FLEUR calculations at the LDA (VWN) level gave the densities of states near the Fermi level of the 12 crystals that contain zirconium listed here. The structures were relaxed beforehand with PBE+D3(BJ). Unlike the other columns, the mean atomic mass follows directly from the formula.

```
crystal,structure,mean atomic mass (u),DOS within 0.2 eV of the Fermi level (states/eV per atom)
ZrVO4,P-3m1,34,0.46
ZrSnS4,C2/m,56,0.13
ZrTiSe4,P2/m,76,0.23
ZrTiSe4,P-3m1,76,0.25
ZrSe2,P6_3/mmc,83,0.25
ZrSnSe4,C2/m,88,0.28
ZrSnSe4,P2/m,88,0.27
ZrTeSe,P3m1,99,0.27
ZrPtSe4,P-3m1,100,0.18
ZrTiTe4,P-3m1,108,0.42
ZrHfTe2Se2,P2/m,114,0.23
ZrSnTe4,P-3m1,120,0.39
```

Knowing the mean atomic mass of a crystal in this table says little about its density of states near the Fermi level. The highest density of states near the Fermi level belongs to ZrVO4, the lowest to ZrSnS4. Averaged over the 8 crystals that contain selenium, the density of states near the Fermi level is 0.24 states/eV per atom. The remaining crystals average 0.35 states/eV per atom.